### Shear modulus and volume per atom of crystals that contain titanium

This screening covered 9 crystals that contain titanium. Their shear modulus and volume per atom were computed with vdW-DF-cx in SIESTA 5.4.2 and are collected in the table. Unlike the other columns, the mean atomic mass comes from the formula alone, not from the calculations.

```
crystal,structure,shear modulus (GPa),mean atomic mass (u),volume per atom (Å³)
TiZnCu2S4,I-42m,17.02,46.1,18.7
ZrTiGe2,P4/mmm,39.42,71.1,18.9
TiSnF8,Cmmm,39.68,31.9,13.1
TiO2,I4_1/amd,57.51,26.6,11.4
TiO2,fluorite,83.61,26.6,9.2
HfTiO4,I4_1md,97.93,48.4,11.5
BaSrHfTiO6,F-43m,112.57,54.7,13.2
TiVN2,P4/mmm,185.76,31.7,9.0
TiN,rock salt,198.12,30.9,9.4
```

At the two ends of the shear modulus range stand TiN, at the top with 198.12 GPa, and TiZnCu2S4, at the bottom with 17.02 GPa. Sorting the table by volume per atom shows the shear modulus mostly decreasing as the volume per atom increases. Compare BaSrHfTiO6 and TiO2 (I4_1/amd). The volume per atom of BaSrHfTiO6 (13.2 Å³) is larger than that of TiO2 (I4_1/amd) (11.4 Å³), but the shear modulus of BaSrHfTiO6 (112.57 GPa) is higher than that of TiO2 (I4_1/amd) (57.51 GPa). TiSnF8 and BaSrHfTiO6 have nearly the same volume per atom (13.1 Å³ and 13.2 Å³), but their shear modulus differs clearly: 39.68 GPa against 112.57 GPa.